A table of band gaps for crystals that contain oxygen

We start with 15 crystals that contain oxygen. Their band gaps were calculated with LAK in VASP, and the table shows the results. Keep in mind that a different method, PBEsol, was used to relax the crystal structures before these calculations were done. The mean atomic mass, by contrast, is not a result of the calculations. It can be found from the formula. It should be kept in mind that these calculations cannot show whether each crystal can be made. Some exist only on paper.

| crystal | mean atomic mass (u) | band gap (eV) |
|---|---|---|
| LuPO4 (I4_1/amd) | 45.0 | 6.9 |
| Al3InO6 (R3) | 29.2 | 4.8 |
| LaYNb2O8 (C2) | 45.1 | 4.2 |
| La2ScAlO6 (P4/mbm) | 44.6 | 4.1 |
| La2ScAlO6 (P4/mcc) | 44.6 | 3.9 |
| MgSeO4 (Cmcm) | 27.9 | 3.9 |
| ZnCdW2O8 (P2) | 56.1 | 3.6 |
| LaSc2InO6 (R32) | 44.0 | 3.0 |
| BaSrTi2O6 (P4/mmm) | 41.7 | 2.4 |
| ZrHfSn2O6 (Fm-3m) | 60.3 | 2.3 |
| TiGeO4 (Cmmm) | 30.7 | 1.9 |
| TaVO5 (I4mm) | 44.6 | 0.5 |
| Sc2WN2O2 (P-6m2) | 47.7 | 0.0 |
| HfTiNb2O8 (Cmm2) | 45.0 | 0.0 |
| Ti2SnN2O (I4mm) | 43.1 | 0.0 |

We looked for a connection between band gap and mean atomic mass in these data but found none that is clear. The mean band gap is 1.1 eV for the 4 crystals that contain titanium and 3.4 eV for all other crystals in the table.